I have now computed maximum shift of a host atom, defect formation energy and maximum gap near the Fermi level for 10 point defects in crystals that contain gallium with PBE, running VASP, and the results are collected in the following table.

| crystal | crystal structure | defect | max. shift of a host atom (Å) | defect formation energy (eV) | max. gap near the Fermi level (eV) |
|---|---|---|---|---|---|
| MgGa2O4 | spinel | Mg vacancy, cell of 27 atoms | 0.14 | 8.58 | 2.576 |
| Al2GaN3 | P3m1 | N vacancy (next to 4 Al), +2% biaxial strain in the (0001) plane, cell of 23 atoms | 0.07 | 5.31 | 1.750 |
| AlGa2InO6 | R3 | Ga interstitial, cell of 41 atoms | 1.40 | 6.08 | 1.746 |
| Al3GaB2N6 | Cm | Al interstitial, cell of 37 atoms | 2.27 | 2.08 | 1.117 |
| Al2GaIn3N6 | P3m1 | N vacancy (next to 4 Al), cell of 35 atoms | 0.18 | 4.35 | 0.614 |
| AlGaIn2O6 | P-6m2 | O vacancy (next to 1 Ga and 3 In), cell of 29 atoms | 0.19 | 4.19 | 0.529 |
| AlGa5P6 | P3m1 | Ga-on-P antisite (site 2 of 6), cell of 36 atoms | 0.11 | 2.42 | 0.495 |
| AlGaIn2N4 | P3m1 | In-on-Ga antisite, cell of 32 atoms | 0.14 | 1.11 | 0.414 |
| Sc2AlGaN4 | P4/mmm | Al-on-Ga antisite, cell of 32 atoms | 0.07 | -2.04 | 0.359 |
| AlGaSbP | Pmm2 | Sb vacancy, cell of 31 atoms | 0.67 | 2.02 | 0.251 |

I find the largest maximum gap near the Fermi level for the Mg vacancy in MgGa2O4, at 2.576 eV, and the smallest maximum gap near the Fermi level for the Sb vacancy in AlGaSbP, at 0.251 eV. As far as I can see, the maximum gap near the Fermi level tends to follow the defect formation energy: where the defect formation energy is higher, the maximum gap near the Fermi level is usually larger too. The trend fails for the O vacancy in AlGaIn2O6 and the Al interstitial in Al3GaB2N6. The O vacancy in AlGaIn2O6 leads in defect formation energy, 4.19 eV to 2.08 eV, and yet its maximum gap near the Fermi level of 0.529 eV is smaller than the 1.117 eV of the Al interstitial in Al3GaB2N6. Among the crystals that contain oxygen, 3 in all, the maximum gap near the Fermi level averages 1.617 eV, against 0.714 eV for the others. The defect energies are for atoms exchanged with the pure elements, and all defects are neutral.